This table gives band gaps for 11 crystals with the cubic perovskite structure. They were computed in FLEUR at the PBEsol level. The crystal structures were relaxed beforehand with r2SCAN. No calculation is needed for the mean atomic mass, which follows from the formula. The band gaps given here come from PBEsol, which usually yields values below measured gaps.

\begin{tabular}{lrr}
\hline
crystal & band gap (eV) & mean atomic mass (u) \\
\hline
CaZrO3 & 3.27 & 35.86 \\
CaTiO3 & 1.87 & 27.19 \\
CsPbBr3 & 1.57 & 115.96 \\
RbPbBr3 & 1.56 & 106.48 \\
KPbBr3 & 1.55 & 97.20 \\
SnPbO3 & 1.32 & 74.78 \\
NaWO3 & 0.00 & 50.97 \\
BaRuO3 & 0.00 & 57.28 \\
BaCuF3 & 0.00 & 51.57 \\
AgWO3 & 0.00 & 67.94 \\
ZrCdO3 & 0.00 & 50.33 \\
\hline
\end{tabular}

Sorting the crystals by mean atomic mass reveals no clear pattern in the band gap. Down one group, the band gap rises at each step: KPbBr3 1.55 eV, RbPbBr3 1.56 eV, CsPbBr3 1.57 eV.